## Computed effective hole mass, mean nearest-neighbour distance, electron affinity and ionisation energy for a set of single layers

Listed in this table are 13 single layers, together with their effective hole mass, mean nearest-neighbour distance, electron affinity and ionisation energy. All values were calculated with optB88-vdW using CP2K 2026.2.

```
crystal,hole mass (mₑ),mean nearest-neighbour distance (Å),electron affinity (eV),ionisation energy (eV)
PtO2,2.69,2.057,5.75,7.4
ZrNCl,2.71,2.352,5.10,7.0
ZrIN,0.51,2.474,4.70,5.5
Hf2SnS6,0.43,2.532,5.89,7.0
ZrHfS4,0.26,2.545,5.54,6.7
ZrSeS,0.21,2.622,5.36,6.1
PdTe2,1.32,2.667,4.06,5.3
PbS,0.20,2.703,2.81,4.6
Sb2S3,0.87,2.760,5.56,6.4
PbSe,0.15,2.841,3.25,4.6
PbCl2,1.99,2.953,4.59,7.7
CdI2,0.83,3.050,3.91,6.5
PbBi2Te4,0.32,3.195,4.58,5.7
```

PbCl2 and PbBi2Te4 have nearly the same electron affinity (4.59 eV and 4.58 eV) but clearly different values of ionisation energy (7.7 eV and 5.7 eV). Crystals with a larger electron affinity tend, on the whole, to have a higher ionisation energy as well. The tendency does not hold for Sb2S3 and PbCl2. With an electron affinity of 5.56 eV, Sb2S3 lies above PbCl2 at 4.59 eV, yet the ionisation energy of Sb2S3 is lower, with 6.4 eV against 7.7 eV.